Results of a calculation of volume per atom and density for crystals that contain aluminium

We calculated the volume per atom and density of 16 crystals that contain aluminium with PET-MAD-S 1.6 as implemented in UPET, and the table that follows reports the values obtained. The mean atomic mass is included for comparison. It follows from the formula and is not an outcome of the calculations.

```
crystal        structure  mean atomic mass (u)  volume per atom (Å³)  density (g/cm³)
Hf6Al2CN            C2/m                   115                  16.9            11.30
Al2CuPt             P2_1                    78                  13.9             9.34
Nb6AlSn             Pm-3                    88                  18.2             8.02
InAlN2            P4/mmm                    42                  10.6             6.63
Sc2AlGa3In2N8       C2/m                    42                  10.5             6.62
AlGa2N3             Immm                    35                   9.0             6.44
Sc2TaVAl2As2          Pm                    66                  17.0             6.41
Ti2AlCu           I4/mmm                    47                  14.8             5.21
Sc3AlInN5           I4mm                    35                  11.1             5.20
Al2In3Sb4As           Cm                    96                  31.2             5.12
Al5In3N8            P3m1                    37                  12.3             5.00
Al3In3Sb5As         P3m1                    92                  31.0             4.95
AlIn5As2P4            Cm                    73                  25.7             4.72
YAl5N6              P3m1                    26                  11.6             3.68
Ti3Al5              Pmmm                    35                  15.8             3.65
Al2BN3            P6_3mc                    18                   9.0             3.30
```

Crystals with a larger volume per atom tend to have a higher mean atomic mass as well, although the trend is not strict. An exception to the trend appears when Ti3Al5 is compared with InAlN2. The volume per atom of Ti3Al5, 15.8 Å³, is larger than that of InAlN2, 10.6 Å³, and still its mean atomic mass is lower, 35 u against 42 u. The comparison of Hf6Al2CN with Sc2TaVAl2As2 shows that a similar volume per atom (16.9 Å³ and 17.0 Å³) can go along with a distinctly different mean atomic mass (115 u and 66 u). Splitting the table into the 4 crystals that contain arsenic and the rest, we obtain mean volume per atom values of 26.2 Å³ and 12.8 Å³, respectively.